Band gaps across crystals of three elements

Table entries give the band gaps for 10 crystals of three elements. These values come from HSE06@PBE calculations carried out in GPAW. The geometries used here come from an earlier relaxation with r2SCAN. The column of mean atomic masses is derived from the formula, not from the calculations.

| crystal | band gap (eV) | mean atomic mass (u) |
|---|---|---|
| AlTlTe2 (I4/mcm) | 1.000 | 121.6 |
| Cd6Te5Se (Cm) | 1.207 | 116.0 |
| MgCdSe2 (R-3m) | 1.369 | 73.7 |
| Al3As2P (I-4m2) | 2.117 | 43.6 |
| ZnCd3S4 (Cm) | 2.218 | 66.4 |
| KYS2 (R-3m) | 3.413 | 48.0 |
| NbAlO4 (P2_1/c) | 3.549 | 30.6 |
| NaLaO2 (R-3m) | 5.510 | 48.5 |
| MgHf2O5 (Cmcm) | 6.538 | 57.7 |
| InP3O9 (Cc) | 6.663 | 27.1 |

In general, the mean atomic mass falls as the band gap rises, though not in every case. MgHf2O5 and Al3As2P run against this tendency. MgHf2O5 has the larger band gap (6.538 eV against 2.117 eV), yet its mean atomic mass is higher (57.7 u against 43.6 u). A mean band gap of 5.565 eV is found for the 4 crystals that contain oxygen. The rest of the table gives a mean of 1.887 eV. The band gap ranges from 1.000 eV for AlTlTe2 to 6.663 eV for InP3O9.